Substitution energy and maximum gap near the Fermi level for a set of calcium-doped crystals

The values of substitution energy and maximum gap near the Fermi level in this table are calculated, not measured. They come from PBEsol runs in Quantum ESPRESSO for 11 calcium-doped crystals.

\begin{tabular}{lrrrr}
\hline
crystal & crystal structure & defect & substitution energy (eV) & max. gap near the Fermi level (eV) \\
\hline
YScGaN3 & P3m1 & Ca-doped, cell of 24 atoms & 3.22 & 0.841 \\
Sc3In2N5 & C2/m & Ca-doped, cell of 30 atoms & 2.94 & 1.501 \\
YGa2InN4 & I-4 & Ca-doped, cell of 32 atoms & 2.67 & 1.097 \\
YGaN2 & P-4m2 & Ca-doped, cell of 32 atoms & 2.47 & 0.508 \\
Y2ScGaN4 & R-3m & Ca-doped, cell of 32 atoms & 2.33 & 0.633 \\
Y3Al2GaIn2N8 & Cm & Ca-doped, cell of 32 atoms & 2.22 & 1.400 \\
BaTiO3 & R3m & Ca-doped, cell of 45 atoms & 0.24 & 2.301 \\
BaO2 & I4/mmm & Ca-doped, cell of 24 atoms & 0.16 & 2.555 \\
SrF2 & fluorite & Ca-doped, cell of 24 atoms & 0.14 & 6.882 \\
Na2S & Pnma & Ca-doped, cell of 24 atoms & -0.06 & 2.005 \\
NaLaTi2O6 & I-42m & Ca-doped, cell of 40 atoms & -2.47 & 2.257 \\
\hline
\end{tabular}

Of all entries, Ca-doped YScGaN3 shows the highest substitution energy (3.22 eV). The lowest substitution energy belongs to Ca-doped NaLaTi2O6 (-2.47 eV). In this table, the substitution energy tends to be lower where the maximum gap near the Fermi level is larger. Ca-doped Sc3In2N5 and Ca-doped Y2ScGaN4 do not fit the tendency. The maximum gap near the Fermi level is 1.501 eV for Ca-doped Sc3In2N5 and 0.633 eV for Ca-doped Y2ScGaN4. The substitution energy is 2.94 eV for Ca-doped Sc3In2N5 and 2.33 eV for Ca-doped Y2ScGaN4, so the substitution energy of Ca-doped Sc3In2N5 is higher. Ca-doped BaTiO3 and Ca-doped NaLaTi2O6 match closely in maximum gap near the Fermi level (2.301 eV, 2.257 eV). Their substitution energy values of 0.24 eV and -2.47 eV do not.

Each defect is neutral. The pure elements serve as the source and sink of atoms in the energies.